Crystals that contain zirconium compared by transverse speed of sound and shear modulus

Here are 12 crystals that contain zirconium with their transverse speed of sound and shear modulus, all calculated with PET-OMAD-S in UPET.

| crystal | structure | transverse speed of sound (km/s) | shear modulus (GPa) |
|---|---|---|---|
| Zr3CN2 | C2/m | 4.484 | 144.26 |
| Zr2RuN3 | P-3m1 | 4.280 | 151.81 |
| Zr2VN3 | P-3m1 | 4.128 | 122.03 |
| Zr3HfN4 | Pm-3m | 3.953 | 141.26 |
| ZrHf3Ti2N6 | Pm | 3.759 | 146.14 |
| Zr3Hf3N8 | Imm2 | 3.752 | 117.18 |
| ZrHf3CN3 | Amm2 | 3.621 | 157.97 |
| ZrHf3Si8 | Cm | 3.525 | 91.45 |
| Zr2Si4Ge3C3 | P3m1 | 2.505 | 27.37 |
| Zr4SiC | Imma | 2.380 | 32.43 |
| ZrTaV4 | Cm | 1.612 | 22.45 |
| ZrHfAu4 | C2/m | 1.545 | 38.67 |

Crystals with a higher transverse speed of sound mostly have a higher shear modulus as well, though not without exception. Against this tendency, Zr2VN3 has a higher transverse speed of sound than ZrHf3CN3 (4.128 km/s against 3.621 km/s) and yet a lower shear modulus (122.03 GPa against 157.97 GPa).

Zr2Si4Ge3C3 and ZrHfAu4 break the trend too: Zr2Si4Ge3C3 has the higher transverse speed of sound (2.505 km/s against 1.545 km/s), yet its shear modulus of 27.37 GPa is lower than the 38.67 GPa of ZrHfAu4. ZrHf3CN3 has the highest shear modulus in the table, 157.97 GPa, and ZrTaV4 the lowest, 22.45 GPa. The mean shear modulus is 140.09 GPa among the crystals that contain nitrogen (there are 7) and 42.47 GPa among the others.

The calculations do not tell us whether every one of these crystals can be made, and some are known only on paper.